**Films with (110) faces: band gap and ionisation energy**

Below are band gap and ionisation energy for 13 films with (110) faces. They come from calculations with HSE06@PBE, carried out in GPAW 26.7.0. Before these calculations, all structures were relaxed with r2SCAN.

```
crystal,crystal structure,film,band gap (eV),ionisation energy (eV)
BaSe(110),rock salt,13.9 Å,2.544,4.472
SrCaTe2(110),P4/mmm,16.2 Å,2.622,4.988
AlSb(110),zinc blende,13.1 Å,1.267,5.148
BAs(110),zinc blende,22.0 Å,1.040,5.413
GaAs(110),zinc blende,4.0 Å,2.252,5.620
ZnTe(110),zinc blende,8.6 Å,2.642,5.687
SiC(110),zinc blende,"6.2 Å, H-capped",3.459,5.771
Si3Ge(110),Pmma,"6.9 Å, H-capped",2.527,5.788
Cs2IBr(110),P4/mmm,15.5 Å,4.575,5.802
CaC2(110),I4/mmm,10.8 Å,2.810,5.825
Rb2ICl(110),P4/mmm,8.8 Å,4.446,5.900
AlN(110),zinc blende,15.5 Å,4.077,6.575
SrCl2(110),fluorite,12.2 Å,5.799,7.118
```

Of all entries, SrCl2(110) shows the highest ionisation energy (7.118 eV) and BaSe(110) the lowest (4.472 eV). In most pairs of crystals, the one with the larger band gap also has the higher ionisation energy.

For BaSe(110) and BAs(110) the order is different: BaSe(110) has the larger band gap (2.544 eV versus 1.040 eV), while its ionisation energy (4.472 eV) is lower than that of BAs(110) (5.413 eV). With band gaps of 2.544 eV and 2.527 eV, BaSe(110) and Si3Ge(110) are close in band gap, yet the ionisation energy is 4.472 eV for BaSe(110) and 5.788 eV for Si3Ge(110).